The table below gives the degree of spin polarisation near the Fermi level, maximum atomic spin moment, Fermi velocity and formation energy of 11 crystals of three elements, calculated with TPSS in VASP.

| crystal | structure | degree of spin polarisation (%) | max. spin moment of an atom (μB) | mean Fermi velocity (×10⁵ m/s) | formation energy (eV/atom) |
|---|---|---|---|---|---|
| MnRh2Sn | Heusler | 23 | 3.824 | 4.530 | -0.4859 |
| MnAlNi2 | Heusler | 36 | 3.393 | 4.342 | -0.4145 |
| MnAlCo2 | Heusler | 84 | 2.642 | 1.596 | -0.3962 |
| VBeFe2 | Heusler | 73 | 0.582 | 2.401 | -0.2400 |
| MnNi2Sn | Heusler | 26 | 3.584 | 4.654 | -0.2261 |
| Mn2CoPt | P4/mmm | 83 | 3.427 | 3.653 | -0.2065 |
| HfVFe2 | Heusler | 62 | 0.872 | 2.805 | -0.1549 |
| MnAlCu2 | Heusler | 1 | 3.449 | 7.650 | -0.1355 |
| Mn2CoPd | P4/mmm | 60 | 3.489 | 3.608 | -0.1084 |
| Mn2CoNi | P4/mmm | 55 | 3.253 | 2.592 | -0.0641 |
| MnAg2Sn | Heusler | 34 | 3.975 | 7.352 | 0.1137 |

Of the crystals in the table, MnAg2Sn has the largest maximum atomic spin moment, at 3.975 μB, and VBeFe2 has the smallest maximum atomic spin moment, at 0.582 μB. There is a general tendency for the maximum atomic spin moment to be larger where the Fermi velocity is higher. An exception can be seen in MnAlCu2, whose Fermi velocity (7.650 ×10⁵ m/s) is higher than that of MnRh2Sn (4.530 ×10⁵ m/s), while its maximum atomic spin moment (3.449 μB) is smaller than that of MnRh2Sn (3.824 μB). A further exception concerns MnAlNi2 and Mn2CoPd: MnAlNi2 has the higher Fermi velocity of the two (4.342 ×10⁵ m/s against 3.608 ×10⁵ m/s), yet its maximum atomic spin moment is smaller than that of Mn2CoPd (3.393 μB against 3.489 μB). Taking separately the 3 crystals that contain tin, I find a mean maximum atomic spin moment of 3.794 μB, compared with 2.638 μB for the other crystals. For Mn2CoNi 3.253 μB, Mn2CoPd 3.489 μB, Mn2CoPt 3.427 μB, in which one element is replaced by the next one down its group, the maximum atomic spin moment follows no consistent direction.